The effective hole mass, effective electron mass and band gap below were calculated for 9 crystals that contain aluminium with SCAN, using VASP 6.6.1. All crystal structures had first been relaxed with PBEsol.

```
crystal    structure  hole mass (mₑ)  electron mass (mₑ)  band gap (eV)
Sc2AlInN4       R-3m            0.67               0.543          1.802
AlGaSe3           Cm            0.77               0.173          1.040
Al2SbAs         P3m1            0.27               0.155          0.750
Ba2TaAlO6      Fm-3m            1.15               0.882          4.030
MgAlInO4         R3m            2.55               0.322          3.200
InAlSb2       Pmn2_1            0.11               0.132          0.630
Al5SbAs3P         Cm            0.33               0.326          0.984
AlGaInP3        Pmm2            0.27               0.284          1.602
YAlN2           R-3m            0.47               0.333          1.100
```

The largest effective hole mass belongs to MgAlInO4 (2.55 mₑ), the smallest to InAlSb2 (0.11 mₑ). The effective hole mass is mostly larger where the band gap is larger. Compare AlGaInP3 with AlGaSe3. With 1.602 eV, AlGaInP3 has the larger band gap (against 1.040 eV), yet its effective hole mass of 0.27 mₑ is smaller than the 0.77 mₑ of AlGaSe3.